## Density and band gap across crystals that contain caesium

Let me start with what is in the table: 6 crystals that contain caesium and their density and band gap, each value from a VASP 6.6.1 calculation with r2SCAN.

| crystal | structure | density (g/cm³) | band gap (eV) |
|---|---|---|---|
| CsH | zinc blende | 2.61 | 3.15 |
| CsTi3 | P6_3/mmc | 2.90 | 0.00 |
| CsCl | R-3m | 3.23 | 5.42 |
| CsH | CsCl type | 3.99 | 3.15 |
| Cs7Pb7BiBr24 | P1 | 4.60 | 2.86 |
| CsTlF4 | Pbcm | 5.79 | 3.39 |

If we look down the band gap column, CsCl has the largest band gap, 5.42 eV, while CsTi3 has the smallest band gap, 0.00 eV. Sorting these crystals by density tells us nothing clear about their band gap.